Maximum shift of a host atom, outward shift of the neighbours and defect formation energy for a set of lanthanum vacancies

For 7 lanthanum vacancies, the maximum shift of a host atom, outward shift of the neighbours and defect formation energy were calculated with r2SCAN using the unnamed code, and the results are collected in the table below.

<table>
<tr><th>crystal</th><th>crystal structure</th><th>defect</th><th>max. shift of a host atom (Å)</th><th>mean outward shift of neighbours (Å)</th><th>defect formation energy (eV)</th></tr>
<tr><td>LaGaO3</td><td>Imma</td><td>La vacancy, cell of 29 atoms</td><td>0.189</td><td>0.06</td><td>13.67</td></tr>
<tr><td>La2Ti2O7</td><td>Fd-3m</td><td>La vacancy, cell of 43 atoms</td><td>0.259</td><td>-0.10</td><td>13.10</td></tr>
<tr><td>LaSbTe</td><td>P4/nmm</td><td>La vacancy, cell of 23 atoms</td><td>0.097</td><td>0.01</td><td>6.84</td></tr>
<tr><td>LaPt3Si</td><td>P4mm</td><td>La vacancy, cell of 29 atoms</td><td>0.136</td><td>-0.03</td><td>4.52</td></tr>
<tr><td>LaRu2As2</td><td>I4/mmm</td><td>La vacancy, cell of 24 atoms</td><td>0.109</td><td>0.02</td><td>3.54</td></tr>
<tr><td>La2Ni2Sn</td><td>P4/mbm</td><td>La vacancy, cell of 29 atoms</td><td>0.297</td><td>-0.13</td><td>3.45</td></tr>
<tr><td>Th3LaZn2</td><td>Fmm2</td><td>La vacancy, cell of 23 atoms</td><td>0.254</td><td>-0.04</td><td>2.48</td></tr>
</table>

The largest maximum shift of a host atom in the table belongs to the La vacancy in La2Ni2Sn, at 0.297 Å, while the smallest is that of the La vacancy in LaSbTe, at 0.097 Å. On the whole, the outward shift of the neighbours is smaller where the maximum shift of a host atom is larger. The La vacancy in LaGaO3 departs from this tendency: its maximum shift of a host atom is larger than that of the La vacancy in LaSbTe (0.189 Å against 0.097 Å), yet its outward shift of the neighbours is larger (0.06 Å against 0.01 Å).

The defects considered are neutral. Their energies are given for atoms exchanged with the pure elements.